**Table of maximum atomic spin moment and band gap on the k-point mesh, crystals of space group Pmn2_1**

This table holds calculated maximum atomic spin moment and band gap on the k-point mesh for 9 crystals of space group Pmn2_1. The method was r2SCAN, and the program was VASP 6.6.1. The crystal structures were relaxed beforehand with PBE+U. Gaps under 0.1 eV are given as zero. The column of mean atomic mass needs no calculation. The formula fixes it.

| crystal | mean atomic mass (u) | max. spin moment of an atom (μB) | gap on the k-point mesh (eV) |
|---|---|---|---|
| RbNbMn3O9 | 34.80 | 3.02 | 0.00 |
| NaNbV3O9 | 29.48 | 1.08 | 0.25 |
| YV2AgO6 | 39.47 | 0.99 | 0.30 |
| NaVMnO5 | 26.11 | 2.65 | 0.47 |
| KNa4CrO4 | 24.71 | 2.74 | 0.60 |
| K5CoO4 | 31.84 | 2.88 | 0.77 |
| CsVSi2O6 | 33.60 | 1.84 | 0.95 |
| Rb5FeO4 | 54.72 | 3.92 | 1.46 |
| Li2VAgO4 | 29.59 | 0.00 | 2.55 |

Of all entries, Li2VAgO4 shows the largest band gap on the k-point mesh, 2.55 eV. At the other end is RbNbMn3O9, with 0.00 eV. Plotted against the band gap on the k-point mesh, the mean atomic mass shows no clear pattern.

Calculations like these do not tell whether a crystal can actually be made. Several of the crystals here exist only on paper.